Table of films that contain nickel with maximum atomic spin moment and density of states near the Fermi level

Below are 8 films that contain nickel with their maximum atomic spin moment and density of states near the Fermi level. All values are calculated: PBE, run in FLEUR MaX-R8.1. I relaxed all crystal structures with LDA before these calculations.

| crystal | crystal structure | film | max. spin moment of an atom (μB) | DOS within 0.2 eV of the Fermi level (states/eV per atom) |
|---|---|---|---|---|
| NiCu(0001) | – | 8 Å, Cu at the surface | 0.46 | 1.2 |
| NiPd(0001) | – | 8 Å, Pd at the surface | 0.78 | 1.3 |
| FeNi(0001) | – | 8 Å, Fe at the surface | 2.31 | 1.1 |
| Fe2CoNi2Pt(100) | – | 12 Å, Pt at the surface | 2.37 | 1.1 |
| Fe2Ni(10-10) | – | 10 Å, Fe at the surface | 2.66 | 1.2 |
| MnAl2Ni(110) | P4/mmm | 7.8 Å | 2.67 | 0.5 |
| Fe2CoNi(110) | P4/mmm | 8.1 Å | 2.86 | 0.8 |
| FeNi2Pt(110) | Pmmm | 8.3 Å | 2.96 | 1.1 |

The maximum atomic spin moment ranges from 0.46 μB for NiCu(0001) to 2.96 μB for FeNi2Pt(110). A larger maximum atomic spin moment tends to go with a lower density of states near the Fermi level, though not in every case. One exception: Fe2Ni(10-10) has a larger maximum atomic spin moment than FeNi(0001), 2.66 μB against 2.31 μB, but its density of states near the Fermi level is higher, 1.2 states/eV per atom against 1.1 states/eV per atom. The maximum atomic spin moment hardly differs between Fe2Ni(10-10) (2.66 μB) and MnAl2Ni(110) (2.67 μB). The density of states near the Fermi level does: 1.2 states/eV per atom against 0.5 states/eV per atom.